# Density, mean nearest-neighbour distance and elastic constant C33 of crystals of space group R-3 that contain tungsten

Below are density, mean nearest-neighbour distance and elastic constant C33 for 8 crystals of space group R-3 that contain tungsten. All values come from PET-OMat-S calculations run in UPET.

```
crystal   density (g/cm³)  mean nearest-neighbour distance (Å)  C33 (GPa)
TaW6                18.56                                2.753        422
NiWF6                5.19                                2.020         68
Al10CoW              4.69                                2.693        233
MnWF6                4.39                                2.035         41
Al10CuW              4.56                                2.735        202
Li2IrWO6             7.74                                1.959        249
V6WN7                7.73                                2.025        401
W3MoO12              6.12                                1.919        351
```

No crystal in the table exceeds the elastic constant C33 of TaW6, 422 GPa, and none falls below that of MnWF6, 41 GPa. Elastic constant C33 and density mostly change together, with higher elastic constants C33 going along with higher densities. Compare Al10CoW and NiWF6. With 233 GPa, the elastic constant C33 of Al10CoW is higher than the 68 GPa of NiWF6, yet its density, 4.69 g/cm³, is lower than 5.19 g/cm³.